We worked through 6 crystals of three elements in VASP, computing the volume per atom, maximum zone-centre phonon frequency without LO shift, Drude plasma energy and product of resistivity and mean free path of each with PBE, and the results went into the table below.

```
crystal  structure  volume per atom (Å³)  max. phonon at Γ, no LO shift (cm⁻¹)  Drude plasma energy (eV)  resistivity × mean free path (×10⁻¹⁶ Ω m²)
Ru2SiGe    Heusler                13.345                                 260.6                       6.1                                        14.5
PdMoGe      P4/nmm                16.184                                 212.4                       5.5                                         9.8
NiIrW2        Pmmm                14.387                                 231.6                       5.4                                         9.5
TaMoN2        Pmm2                10.584                                 600.2                       4.6                                        11.4
MnCo2Ge    Heusler                11.768                                 263.9                       4.5                                        13.2
Al2CoIr     P4/mmm                12.713                                 432.6                       4.1                                        19.2
```

For maximum zone-centre phonon frequency without LO shift, the range ran from 212.4 cm⁻¹ for PdMoGe up to 600.2 cm⁻¹ for TaMoN2. There was a rough trend the other way round: a larger volume per atom tended to come with a lower maximum zone-centre phonon frequency without LO shift. Take Al2CoIr and MnCo2Ge. Al2CoIr had a larger volume per atom (12.713 Å³ vs. 11.768 Å³) but a higher maximum zone-centre phonon frequency without LO shift (432.6 cm⁻¹ vs. 263.9 cm⁻¹), which went against the trend.